# Defect formation energy and maximum gap near the Fermi level of point defects in crystals that contain platinum

Values of defect formation energy and maximum gap near the Fermi level were computed with PBEsol in VASP 6.6.1 for 6 point defects in crystals that contain platinum. They are listed below.

```
crystal  crystal structure                                                                        defect  defect formation energy (eV)  max. gap near the Fermi level (eV)
TiPtGe                 R3m         Ti vacancy, −0.5% biaxial strain in the (111) plane, cell of 23 atoms                         4.336                                0.46
PdPt3S4               Fmmm                                                   S vacancy, cell of 23 atoms                         3.541                                0.21
YPtSb         half-Heusler                                            Sb-on-Y antisite, cell of 24 atoms                         3.283                                0.28
KPt2S3                R-3m                                            Pt-on-S antisite, cell of 24 atoms                         2.862                                1.14
PtSeS                    –                                     Pt-on-S antisite, sheet, cell of 36 atoms                         2.297                                1.41
PtS               P4_2/mmc  S-on-Pt antisite, −0.75% biaxial strain in the (001) plane, cell of 32 atoms                         0.452                                0.55
```

There is a tendency for the maximum gap near the Fermi level to be smaller in crystals whose defect formation energy is higher. One exception is the Ti vacancy in TiPtGe. Its defect formation energy is higher than that of the S vacancy in PdPt3S4 (4.336 eV against 3.541 eV), but its maximum gap near the Fermi level, 0.46 eV, is larger than that of the S vacancy in PdPt3S4, 0.21 eV. The defect formation energy is highest for the Ti vacancy in TiPtGe (4.336 eV) and lowest for the S-on-Pt antisite in PtS (0.452 eV).